**Electron affinity, band gap and ionisation energy for a set of films that contain sulfur**

Here are calculated values for 10 films that contain sulfur, covering electron affinity, band gap and ionisation energy, obtained with PBE using CP2K. Before these calculations, all structures had been relaxed with r2SCAN.

| crystal | crystal structure | film | electron affinity (eV) | band gap (eV) | ionisation energy (eV) |
|---|---|---|---|---|---|
| AgGaS2(110) | I-42d | 4.1 Å | 3.8 | 2.569 | 6.35 |
| MgCdS2(11-20) | P3m1 | 10.2 Å | 3.9 | 2.372 | 6.29 |
| KCSN(010) | Pbcm | 6.6 Å | 1.7 | 4.371 | 6.12 |
| Ag3PS4(100) | Pmn2_1 | 11.3 Å | 3.9 | 1.782 | 5.66 |
| MgCdHg3S5(100) | Imm2 | 6.2 Å | 4.5 | 0.952 | 5.43 |
| Cd2HgTeS2(11-20) | P3m1 | 8.6 Å | 4.1 | 1.266 | 5.38 |
| Hg5Te2S3(11-20) | R3m | 6.6 Å | 4.2 | 1.177 | 5.37 |
| GaCuS2(110) | I-42d | 7.5 Å | 3.9 | 1.464 | 5.33 |
| ZnPbSeS(10-10) | P6_3mc | 10.2 Å | 4.0 | 1.202 | 5.19 |
| KYS2(11-20) | R-3m | 6.1 Å | 2.5 | 1.776 | 4.27 |

Looking at the band gap, the extremes are KCSN(010) at 4.371 eV and MgCdHg3S5(100) at 0.952 eV. On the whole, a larger electron affinity goes along with a smaller band gap in this set. This does not hold for MgCdS2(11-20) and KYS2(11-20): the electron affinity of MgCdS2(11-20) is larger (3.9 eV compared with 2.5 eV), but its band gap is larger, 2.372 eV against 1.776 eV. Taking only the 3 crystals that contain mercury, the average band gap is 1.132 eV, compared with 2.219 eV for those that do not.